The density and volume per atom of crystals that contain iron

Using SevenNet and SevenNet-l3i5, we obtained the density and volume per atom of 14 crystals that contain iron, listed in the table that follows. Unlike the calculated values, the mean atomic mass comes from the formula rather than from the calculations.

```
crystal,structure,mean atomic mass (u),density (g/cm³),volume per atom (Å³)
FeNi3Pt4,P-4m2,126.53,15.76,13.335
FeSn,P6/mmm,87.28,8.04,18.033
ScTaFeCo,P4mm,85.17,9.54,14.829
CdFe2Ru,Heusler,81.29,9.18,14.711
Fe4Ge7Sn,Amm2,70.88,7.79,15.105
Fe3Pd,Cu3Au type,68.49,8.73,13.034
Ga2FeCo,P2_1,63.56,8.12,13.003
FeCoNi6,R-3m,58.37,8.92,10.865
FeCo2Ni,Pmm2,58.10,8.73,11.047
MnFe6Co,Amm2,56.12,8.18,11.391
ScFe2,cubic Laves,52.22,6.15,14.110
FeCo2Si,Heusler,50.45,7.52,11.147
FeNi3B3,Cc,37.76,7.28,8.610
Fe2SiO4,spinel,29.11,4.67,10.344
```

- FeNi3Pt4 has the highest density in the table, at 15.76 g/cm³, and Fe2SiO4 has the lowest density, at 4.67 g/cm³.
- The density and the mean atomic mass largely go together in this set: a higher density usually comes with a higher mean atomic mass.
- FeCoNi6 and FeSn run against this pattern. FeCoNi6 has the higher density (8.92 g/cm³ vs. 8.04 g/cm³), and still its mean atomic mass, 58.37 u, is lower than the 87.28 u found for FeSn.
- Since density is the mean atomic mass divided by the volume per atom, the more spacious packing of FeSn (18.033 Å³, against 10.865 Å³ for FeCoNi6) explains why it is less dense despite its heavier atoms.
- The 4 crystals that contain nickel have a mean density of 10.17 g/cm³, compared with 7.79 g/cm³ for the rest.